## Table: minimum optical phonon frequency, density, formation energy and volume per atom for crystals that contain cerium

The table below lists the minimum optical phonon frequency, density, formation energy and volume per atom of 15 crystals that contain cerium, which I calculated with MACE-MPA-0 in MACE 0.3.16.

```
crystal        structure  min. optical phonon at Γ (cm⁻¹)  density (g/cm³)  formation energy (eV/atom)  volume per atom (Å³)
Ce2AlRuO6           I4/m                             -149            7.241                       -2.77                11.564
CePdSn      half-Heusler                               93            7.815                       -0.82                25.869
CeAsO             P4/nmm                               76            7.232                       -2.19                17.682
CeAsP             P4/nmm                              -74            6.321                       -1.04                21.542
CeCo2SiGe           I4mm                              114            7.540                       -0.67                15.799
CeTiS2              R-3m                              120            5.603                       -1.61                18.678
SrCeO3              P3m1                              102            5.827                       -3.27                15.715
CeLuO3              P3m1                               88            8.531                       -3.58                14.135
CeTi2Ge2Sb          P4mm                               56            6.510                       -0.44                21.377
CeY2H9             P-3m1                               73            4.991                       -0.62                 9.066
CeSO        half-Heusler                              -87            5.542                       -2.23                18.793
Ce2TaPO8              Cm                             -472            7.010                       -2.95                12.241
CeO2            fluorite                              242            7.018                       -3.62                13.575
CeYIr6B4          P6/mmm                               67           14.516                       -0.68                13.590
SrCeH6              R-3m                              103            4.678                       -0.52                10.373
```

I can make out no clear relation between density and minimum optical phonon frequency in this table.

A word on the signs in the table: a negative frequency is my shorthand for an imaginary one, and an imaginary frequency means the structure is not stable as it stands.